# Films with (100) faces: mean nearest-neighbour distance, minimum direct gap and ionisation energy

The 10 films with (100) faces in the table come with their mean nearest-neighbour distance, minimum direct gap and ionisation energy. These are r2SCAN results from the unnamed code.

```
crystal         crystal structure                    film  mean nearest-neighbour distance (Å)  minimum direct gap (eV)  ionisation energy (eV)
Zn4TeSe2S(100)              I-42m                  14.2 Å                               2.3613                    1.167                   4.800
Sr2HfSnO6(100)               I4/m                   8.7 Å                               2.1058                    3.110                   6.227
HfO2(100)                P4_2/nmc                   5.3 Å                               2.0632                    3.102                   4.939
Sr2GaSbO6(100)               I4/m                  11.0 Å                               2.0317                    1.594                   6.246
MgZn4O5(100)                 C2/m                  17.4 Å                               2.0314                    0.178                   4.868
YAl2N3(100)                P2_1/m                  11.1 Å                               1.9477                    0.375                   2.803
ZrTiO4(100)                     –  10 Å, O at the surface                               1.9285                    3.072                   6.630
GaCuO2(100)                Pna2_1                   5.3 Å                               1.8724                    0.662                   4.667
MgGa2SiN4(100)              I-42m                   9.1 Å                               1.8154                    0.375                   6.076
ScPO4(100)                    I-4                   8.6 Å                               1.5894                    3.178                   7.014
```

We see no clear pattern between mean nearest-neighbour distance and ionisation energy in this set. Compare YAl2N3(100) and ZrTiO4(100). The mean nearest-neighbour distance is almost equal (1.9477 Å and 1.9285 Å). The ionisation energy is clearly different (2.803 eV and 6.630 eV).